For this exercise we took 6 crystals of the Cu3Au type and calculated their lattice parameter a, Poisson's ratio and density with r2SCAN+SOC, using the unnamed code. The results are in the table. The column with the mean atomic mass was taken from the formulas, not from the calculations.

| crystal | mean atomic mass (u) | a (Å) | Poisson's ratio | density (g/cm³) |
|---|---|---|---|---|
| LaPd3 | 115 | 4.201 | 0.32 | 10.26 |
| LuIn3 | 130 | 4.557 | 0.31 | 9.11 |
| TiPd3 | 92 | 3.893 | 0.30 | 10.33 |
| LaIn3 | 121 | 4.765 | 0.26 | 7.42 |
| ZrIr3 | 167 | 3.955 | 0.26 | 17.92 |
| TaIr3 | 189 | 3.898 | 0.23 | 21.24 |

As a rule, a higher Poisson's ratio went along with a lower mean atomic mass in this table. The rule was a tendency, and it had exceptions. The trend breaks for LaPd3 and TiPd3. Although the Poisson's ratio of LaPd3 is higher (0.32, compared with 0.30 for TiPd3), the mean atomic mass of LaPd3 is higher (115 u, compared with 92 u). Of all the crystals, LaPd3 had the highest Poisson's ratio (0.32), while TaIr3 had the lowest (0.23).